Below you'll find volume per atom, formation energy and maximum atomic spin moment for 17 crystals that contain carbon. These are calculated values. I used VASP 6.6.1 with PBE+U. The mean atomic mass isn't a calculated result. It follows from the formula.

| crystal | mean atomic mass (u) | volume per atom (Å³) | formation energy (eV/atom) | max. spin moment of an atom (μB) |
|---|---|---|---|---|
| EuRhBC (P4_1) | 69 | 15.8 | −0.122 | 6.65 |
| K3V3C2O12 (P31m) | 24 | 12.6 | −2.206 | 0.82 |
| Gd5Re2C7 (Cmmm) | 89 | 14.8 | −0.270 | 6.90 |
| SrNiC2O6 (R-3m) | 27 | 11.8 | −2.115 | 1.82 |
| EuNi4C (P6/mmm) | 66 | 12.8 | −0.064 | 6.71 |
| Li2CoC2O6 (Fdd2) | 18 | 11.4 | −1.977 | 2.72 |
| GdMoC2 (Pnma) | 69 | 13.4 | −0.193 | 6.88 |
| EuRu2C2 (Fddd) | 76 | 14.1 | −0.015 | 6.71 |
| KGdC2O6 (C2/c) | 32 | 14.0 | −2.559 | 6.84 |
| Gd2ReC2 (Pnma) | 105 | 17.3 | −0.323 | 6.93 |
| EuOsC2 (Cmcm) | 92 | 15.7 | 0.118 | 6.69 |
| NiCO3 (R-3c) | 24 | 9.3 | −1.667 | 1.80 |
| Gd2Mo4Si3C3 (Cmcm) | 68 | 14.4 | −0.360 | 6.89 |
| Eu3MnCoC6 (P6_3/m) | 58 | 14.1 | 0.067 | 6.67 |
| CaCoCO4 (Ccc2) | 25 | 14.3 | −2.188 | 2.60 |
| EuReC2 (Cmcm) | 91 | 16.0 | 0.112 | 6.67 |
| EuReC4 (Pbam) | 64 | 11.1 | 0.536 | 6.73 |

For maximum atomic spin moment, Gd2ReC2 is at the top with 6.93 μB. K3V3C2O12 is at the bottom with 0.82 μB. Crystals with a larger maximum atomic spin moment mostly have a higher mean atomic mass as well. It's a tendency, not a rule. Compare Gd2Mo4Si3C3 with EuOsC2. Gd2Mo4Si3C3 has a larger maximum atomic spin moment (6.89 μB against 6.69 μB). Its mean atomic mass, though, is lower: 68 u against 92 u. There is a further exception in KGdC2O6 and EuRhBC. KGdC2O6 has the larger maximum atomic spin moment (6.84 μB against 6.65 μB), but its mean atomic mass of 32 u is lower than the 69 u of EuRhBC. The maximum atomic spin moment is almost equal for KGdC2O6 (6.84 μB) and Gd2Mo4Si3C3 (6.89 μB). The mean atomic mass is not. It is 32 u for KGdC2O6 and 68 u for Gd2Mo4Si3C3.